For 15 crystals of space group Pm-3n, the lattice parameter a and density were calculated with PET-OMAD-S using UPET, and the results are given below.

```
crystal	a (Å)	density (g/cm³)
Cr3Ir	4.59	11.948
Cr3Sn	4.73	8.624
V3Al	4.75	5.566
V3Pt	4.75	10.763
AlRu3	4.78	10.013
GaRe3	4.86	18.153
Al3Pt	4.94	7.601
Ti3Ir	4.96	9.167
PtW3	4.99	20.001
Nb3Si	5.06	7.854
Ta3Si	5.07	14.562
Nb3Rh	5.11	9.497
Nb3Pb	5.31	10.778
Zr3Sn	5.56	7.583
MgO	5.60	2.292
```

The highest density was found for PtW3, at 20.001 g/cm³. The lowest density belonged to MgO, at 2.292 g/cm³. In these results, lattice parameter a and density did not appear to be related in any clear way. A similar lattice parameter a did not mean a similar density: Ti3Ir and PtW3 had 4.96 Å and 4.99 Å, yet 9.167 g/cm³ and 20.001 g/cm³.